We report here the formation energy, mean nearest-neighbour distance and density of 13 crystals of space group P6_3/m. Each value comes from an r2SCAN calculation run in VASP.

| crystal | formation energy (eV/atom) | mean nearest-neighbour distance (Å) | density (g/cm³) |
|---|---|---|---|
| SiP2O7 | -2.5599 | 1.5396 | 2.90 |
| LaBr3 | -2.4501 | 3.1013 | 4.95 |
| Sr3CrN3 | -0.9820 | 2.1308 | 4.32 |
| V3Te4 | -0.3401 | 2.6629 | 6.70 |
| Lu3Ru2 | -0.3313 | 2.7642 | 10.92 |
| Sc3Ru2 | -0.3125 | 2.6375 | 5.65 |
| Sb3Te4 | 0.0593 | 3.0137 | 5.99 |
| Sn3As4 | 0.1453 | 2.6330 | 4.73 |
| Sn3N4 | 0.1721 | 2.0322 | 5.86 |
| Si3As4 | 0.1864 | 2.3688 | 3.68 |
| Ge3As4 | 0.2156 | 2.4690 | 4.55 |
| Sn3Sb4 | 0.2158 | 2.8697 | 5.00 |
| Ge3P4 | 0.2597 | 2.3326 | 3.44 |

At the upper end of the formation energy column stands Ge3P4 with 0.2597 eV/atom. At the lower end stands SiP2O7 with -2.5599 eV/atom. No clear connection between the density and the formation energy can be seen in these data. A similar density does not imply a similar formation energy here. For LaBr3 the density is 4.95 g/cm³ and the formation energy -2.4501 eV/atom, for Sn3Sb4 the density is 5.00 g/cm³ and the formation energy 0.2158 eV/atom. For Si3As4 0.1864 eV/atom, Ge3As4 0.2156 eV/atom, Sn3As4 0.1453 eV/atom, where a single element is exchanged for heavier members of its group, the formation energy shows no steady trend.